Using VASP 6.6.1 and r2SCAN, I worked out the volume per atom, density and formation energy of 9 crystals that contain silicon. The results are gathered in the table. The mean atomic mass in the table follows from the formula alone, not from any calculation.

| crystal | structure | volume per atom (Å³) | density (g/cm³) | formation energy (eV/atom) | mean atomic mass (u) |
|---|---|---|---|---|---|
| ZrRuSi | Ima2 | 15.8 | 7.696 | -1.01 | 73.5 |
| Zr2SiGe3 | C2 | 17.7 | 6.702 | -0.53 | 71.4 |
| W3Mo2Si10 | C2/m | 13.4 | 8.454 | -0.37 | 68.3 |
| SiGe3 | P3m1 | 22.1 | 4.618 | 0.03 | 61.5 |
| Ni8SiGe3 | Pmm2 | 11.3 | 8.759 | -0.30 | 59.6 |
| ZrTaV2Si8 | C222 | 14.1 | 5.873 | -0.38 | 49.9 |
| CdSiN2 | P-6m2 | 12.9 | 5.436 | 0.67 | 42.1 |
| Co3NiSi8 | Cmmm | 12.6 | 5.070 | -0.43 | 38.3 |
| HfSi7C8 | Pm | 11.0 | 4.449 | -0.26 | 29.4 |

I see a general tendency for the volume per atom to be larger when the mean atomic mass is higher. It is a tendency, not a law. ZrRuSi and SiGe3 break the pattern. With 73.5 u, ZrRuSi has the higher mean atomic mass (against 61.5 u for SiGe3), while its volume per atom of 15.8 Å³ is smaller than the 22.1 Å³ of SiGe3. The 3 crystals that contain germanium have a mean volume per atom of 17.0 Å³, the others one of 13.3 Å³. Of all the crystals in the table, SiGe3 has the largest volume per atom, 22.1 Å³. The smallest volume per atom, 11.0 Å³, belongs to HfSi7C8.